**Crystals that contain tantalum compared by product of resistivity and mean free path, Young's modulus, electron–phonon coupling constant and Drude plasma energy**

Values: product of resistivity and mean free path, Young's modulus, electron–phonon coupling constant and Drude plasma energy of 17 crystals that contain tantalum, obtained from PBEsol calculations run in the unnamed code.

| crystal | structure | resistivity × mean free path (×10⁻¹⁶ Ω m²) | Young's modulus (GPa) | electron–phonon coupling λ | Drude plasma energy (eV) |
|---|---|---|---|---|---|
| TaWMoN3 | R3 | 7.26 | 516.21 | 0.977 | 6.25 |
| Ta3MoN2 | P3m1 | 9.58 | 307.71 | 0.943 | 5.31 |
| TaB2 | I4_1/amd | 6.07 | 532.20 | 0.688 | 8.79 |
| Ta2CuW | P4/mmm | 8.65 | 194.07 | 0.638 | 5.03 |
| TiTa3Ru2 | P4/mmm | 14.38 | 176.97 | 0.603 | 3.72 |
| Ta2Re3 | R-3m | 8.41 | 391.64 | 0.518 | 6.41 |
| TaWC | R3m | 9.24 | 263.12 | 0.517 | 5.59 |
| TiTaAlW | P4mm | 18.14 | 209.41 | 0.451 | 3.04 |
| Ta2Nb2CN | P3m1 | 11.54 | 327.29 | 0.437 | 4.98 |
| TaW | Cmmm | 6.38 | 222.29 | 0.392 | 7.94 |
| TaVN | P4/nmm | 11.21 | 421.64 | 0.378 | 5.05 |
| ZrTaSi | Ima2 | 13.97 | 287.65 | 0.361 | 3.96 |
| Ta2VCN2 | P3m1 | 12.84 | 532.02 | 0.307 | 3.69 |
| TiTaRe2 | P4mm | 9.92 | 295.10 | 0.269 | 5.86 |
| TaNbMo4 | Cmmm | 8.67 | 289.86 | 0.215 | 7.11 |
| TaCo3 | Cu3Au type | 9.45 | 383.49 | 0.180 | 4.41 |
| Ta2WCN2 | Pm | 29.34 | 466.37 | 0.171 | 3.31 |

TaB2 has the highest Young's modulus in the table, 532.20 GPa, and TiTa3Ru2 the lowest, 176.97 GPa. No clear link between product of resistivity and mean free path and Young's modulus appears in these values. Averaged over the 3 crystals that contain titanium, the Young's modulus is 227.16 GPa, against 366.83 GPa for the remainder.